# Notes on crystals of space group Cm that contain tin: longitudinal speed of sound, Young's modulus and mean nearest-neighbour distance

The following 12 crystals of space group Cm that contain tin were calculated with PET-OMat-S. The program was UPET 0.3.1. The table shows their longitudinal speed of sound, Young's modulus and mean nearest-neighbour distance.

| crystal | longitudinal speed of sound (km/s) | Young's modulus (GPa) | mean nearest-neighbour distance (Å) |
|---|---|---|---|
| Si5Ge3SnC3 | 6.7 | 169 | 2.06 |
| Si9Ge2Sn | 6.7 | 126 | 2.39 |
| Si7GeSn2C2 | 6.1 | 116 | 2.14 |
| Ge4SnC | 4.6 | 94 | 2.29 |
| Ni3Sn2Bi2 | 3.6 | 87 | 2.65 |
| Si2Ge7Sn3 | 4.5 | 83 | 2.52 |
| Si3GeSn4 | 4.5 | 80 | 2.53 |
| Pd3Sn2Sb2 | 3.7 | 67 | 2.74 |
| TiSnSe2S2 | 3.7 | 49 | 2.50 |
| PtSn3Se7S | 3.1 | 49 | 2.59 |
| SiSn3Pb2 | 3.0 | 41 | 2.75 |
| Sn2Bi2Se5 | 2.9 | 41 | 2.83 |

The mean Young's modulus is 126 GPa among the 3 crystals that contain carbon. It is 69 GPa among all other entries. A trend is visible. Crystals with a higher Young's modulus mostly show a higher longitudinal speed of sound. Ni3Sn2Bi2 is an exception. Its Young's modulus is higher than that of Si3GeSn4 (87 GPa against 80 GPa). Yet its longitudinal speed of sound, 3.6 km/s, is lower than that of Si3GeSn4, 4.5 km/s.